We calculated the band gap and formation energy of 18 crystals that contain yttrium. The method was r2SCAN. The calculations ran in GPAW. The mean atomic mass was not calculated. It is taken from the formula.

```
crystal        structure  band gap (eV)  mean atomic mass (u)  formation energy (eV/atom)
KYS2                R-3m          2.753                 48.03                      -2.227
YTaPb2O6            Pmm2          2.451                 78.03                      -2.520
YAl5N6              C2/m          2.418                 25.65                      -1.319
CsYHgSe3            Cmcm          1.909                109.89                      -1.474
YAlP2               P3m1          1.677                 44.46                      -0.894
YInN2               C2/m          1.656                 57.94                      -0.947
Y2CdS4            spinel          1.577                 59.78                      -1.993
YSc2AlInN5          Imm2          1.216                 39.07                      -1.403
YScAsTe               Cm          0.000                 84.10                      -1.641
YB4               P4/mbm          0.000                 26.43                      -0.670
YAl3          Cu3Au type          0.000                 42.46                      -0.453
Y2MgAg2Sn           P3m1          0.000                 89.43                      -0.402
Y2C                 R-3m          0.000                 63.27                      -0.476
Y3GaC              Pm-3m          0.000                 69.69                      -0.648
Y2SbTe2S           P-3m1          0.000                 97.81                      -1.187
YPtAs       half-Heusler          0.000                119.64                      -1.284
YCu2Sn           Heusler          0.000                 83.68                      -0.384
Y2GaInSe6          P-3m1          0.000                 83.62                      -1.067
```

Crystals with a higher formation energy mostly have a smaller band gap. The tendency does not hold for YAlP2 and YScAsTe. The formation energy of YAlP2 is -0.894 eV/atom, that of YScAsTe is -1.641 eV/atom. The band gap of YAlP2 is 1.677 eV, that of YScAsTe is 0.000 eV, so it is larger for YAlP2. Split the table into two groups. The 3 crystals that contain sulfur have a mean formation energy of -1.802 eV/atom. The rest have a mean of -1.039 eV/atom.